Table of mean nearest-neighbour distance, work function and surface energy for films with (0001) faces that contain tin

Calculations with PBEsol in the unnamed plane-wave code give the mean nearest-neighbour distance, work function and surface energy of the 12 films with (0001) faces that contain tin shown in the table.

| crystal | crystal structure | film | mean nearest-neighbour distance (Å) | work function (eV) | surface energy (J/m²) |
|---|---|---|---|---|---|
| Fe3Sn(0001) | P6_3/mmc | 8.5 Å | 2.498 | 4.64 | 1.7 |
| Mn3Sn(0001) | P6_3/mmc | 4.2 Å | 2.520 | 4.53 | 1.9 |
| MoSiSn(0001) | P3_212 | 9.3 Å | 2.557 | 4.36 | 1.4 |
| Cu3Sn(0001) | P6_3/mmc | 8.5 Å | 2.597 | 4.54 | 1.1 |
| Cu2Sn3(0001) | P6_3/mmc | 6.3 Å | 2.639 | 4.08 | 0.8 |
| Mg2PtSn(0001) | P6_3/mmc | 8.4 Å | 2.712 | 2.64 | 1.0 |
| Pt2Sn3(0001) | P6_3/mmc | 19.5 Å | 2.719 | 4.00 | 0.9 |
| InAuSn(0001) | R-3m | 7.6 Å | 2.832 | 4.31 | 0.5 |
| Al2Sn(0001) | P6_222 | 13.0 Å | 2.873 | 4.03 | 0.6 |
| HfSn2(0001) | P6_222 | 7.6 Å | 2.974 | 4.07 | 1.4 |
| Mg3Sn(0001) | P6_3/mmc | 5.2 Å | 3.125 | 3.85 | 0.6 |
| SnPb3(0001) | P6_3/mmc | 11.3 Å | 3.280 | 3.96 | 0.4 |

As a rule, though not without exception, a crystal with a higher surface energy has a smaller mean nearest-neighbour distance. Compare HfSn2(0001) and Cu2Sn3(0001): the surface energy is 1.4 J/m² for HfSn2(0001) and 0.8 J/m² for Cu2Sn3(0001), so HfSn2(0001) has the higher surface energy. Its mean nearest-neighbour distance, however, is larger: 2.974 Å against 2.639 Å. The mean nearest-neighbour distance is largest for SnPb3(0001) and smallest for Fe3Sn(0001), at 3.280 Å and 2.498 Å respectively.